## Crystals that contain bismuth and their calculated effective hole mass and band gap

Using PBE+D3(BJ) in GPAW, we obtain the effective hole mass and band gap of 7 crystals that contain bismuth. The table below lists the results. Before these calculations, the crystal structures are relaxed with PBE. We take the mean atomic mass directly from the formula rather than from the calculations.

```
crystal	structure	hole mass (mₑ)	band gap (eV)	mean atomic mass (u)
LiBiO3	R-3	3.42	1.2	53
GaInBi2O6	R3	2.81	3.0	70
ZnBi2S4	I-42d	2.28	1.3	87
GaIn2BiO6	R3	2.09	1.6	60
NaBiP2Se6	P2_1	1.31	1.7	77
ZnCdBi4S8	I-4	1.30	1.2	91
Sr6BiSbN2	Fm-3m	0.17	0.3	88
```

In most cases, a crystal with a larger effective hole mass has a lower mean atomic mass. GaInBi2O6 and GaIn2BiO6 go against this tendency: GaInBi2O6 has the larger effective hole mass (2.81 mₑ against 2.09 mₑ), yet its mean atomic mass is higher (70 u against 60 u). With PBE+D3(BJ), band gaps typically come out smaller than in measurements.